### The transverse speed of sound, shear modulus and mean nearest-neighbour distance of selected crystals of space group P-6m2, as calculated

For 7 crystals of space group P-6m2, we report the transverse speed of sound, shear modulus and mean nearest-neighbour distance as obtained from calculations with PBEsol, run in VASP. The mean atomic mass listed here follows from the formula and is therefore independent of the calculations.

```
crystal     mean atomic mass (u)  transverse speed of sound (km/s)  shear modulus (GPa)  mean nearest-neighbour distance (Å)
In3IBr2                    105.2                               1.0                  4.6                                 3.27
RbGe2AsBr2                  77.6                               1.9                 16.2                                 2.96
Y4P2Se3                     72.7                               2.0                 18.6                                 2.78
CaLiAs                      40.6                               3.0                 29.1                                 2.69
WP2                         81.9                               3.2                 84.3                                 2.25
ZrTiN2                      41.8                               4.8                149.8                                 2.18
NbMo2CN2                    54.1                               5.3                244.1                                 2.18
```

The shear modulus ranges from 4.6 GPa for In3IBr2 up to 244.1 GPa for NbMo2CN2. Without a single exception, the crystals keep the same order whether they are arranged by transverse speed of sound or by shear modulus.